Band gaps of crystals that contain hydrogen

For 10 crystals that contain hydrogen, we calculated band gaps with r2SCAN in GPAW 26.7.0. The results are in the table. The relaxed structures come from PBE. The column with mean atomic mass needs no calculation. The formula fixes it.

| crystal | structure | band gap (eV) | mean atomic mass (u) |
|---|---|---|---|
| LaCeH6 | R-3m | 0.000 | 35.63 |
| TiH2 | fluorite | 0.000 | 16.63 |
| Ca2ZnGe3H2 | Pm | 0.000 | 45.68 |
| CsH | CsCl type | 3.159 | 66.96 |
| YH2Cl | P6/mmm | 0.686 | 31.59 |
| TiH2 | I4/mmm | 0.000 | 16.63 |
| CsTlHBr | P4mm | 2.140 | 104.55 |
| TiH | P4_2/mmc | 0.000 | 24.44 |
| Sr2BiH | P4/mmm | 0.165 | 96.31 |
| FePb2H6 | Fm-3m | 1.273 | 52.92 |

Crystals with a larger band gap mostly have a higher mean atomic mass as well. YH2Cl and Ca2ZnGe3H2 break the trend. With 0.686 eV, the band gap of YH2Cl is larger than the 0.000 eV of Ca2ZnGe3H2. The mean atomic mass of YH2Cl is lower, though: 31.59 u against 45.68 u. Crystals that contain titanium (3 of them) average 0.000 eV in band gap, the rest 1.060 eV.